**Calculated formation energy and effective hole mass of crystals that contain zinc**

Calculations with PBEsol in VASP gave the formation energy and effective hole mass of 8 crystals that contain zinc, which are collected in this table.

| crystal | structure | formation energy (eV/atom) | hole mass (mₑ) |
|---|---|---|---|
| MgZn2GeO4 | Ima2 | −1.533 | 2.224 |
| Zn2SiSnP4 | I-4 | −0.241 | 0.224 |
| Zn3Al2S6 | R3 | −0.922 | 1.106 |
| Mg3ZnSeS3 | Pm | −1.220 | 0.506 |
| Zn8Te4Se3S | I-4m2 | −0.517 | 0.193 |
| Zn3TeS2 | R3 | −0.618 | 0.322 |
| LiZnN | P2_1/c | −0.287 | 0.218 |
| MgZnCd2Te3S | P1 | −0.563 | 0.240 |

The calculated formation energy was highest for Zn2SiSnP4 (−0.241 eV/atom) and lowest for MgZn2GeO4 (−1.533 eV/atom). In most cases, a higher formation energy went with a smaller effective hole mass. The tendency did not hold for Zn2SiSnP4 and Zn8Te4Se3S. Zn2SiSnP4 had a formation energy of −0.241 eV/atom and an effective hole mass of 0.224 mₑ, while Zn8Te4Se3S had −0.517 eV/atom and 0.193 mₑ, so the higher formation energy came with the larger effective hole mass.